Computed values of substitution energy and change in volume per atom for gallium-doped crystals

The table below lists the substitution energy and change in volume per atom of 6 gallium-doped crystals, as calculated with PBE in VASP.

| crystal | crystal structure | defect | substitution energy (eV) | change in volume (%) |
|---|---|---|---|---|
| MgB2 | P6/mmm | Ga-doped, cell of 24 atoms | 1.3 | −0.7 |
| TiTaNbAl9 | Fmm2 | Ga-doped, cell of 36 atoms | 0.0 | 0.0 |
| ZnAl4Pd | I222 | Ga-doped, −1.2% biaxial strain in the (100) plane, cell of 24 atoms | 0.1 | 0.2 |
| Si14GeSn | P-42m | Ga-doped, cell of 32 atoms | 0.4 | 0.5 |
| MgZnO2 | Ama2 | Ga-doped, cell of 32 atoms | 0.1 | 0.8 |
| Co3RhSi4 | R3 | Ga-doped, cell of 32 atoms | 0.6 | 0.8 |

The values of the substitution energy and the change in volume per atom vary independently of each other in this table, as far as can be seen. Defect energies are for neutral defects, with atoms exchanged with the pure elements.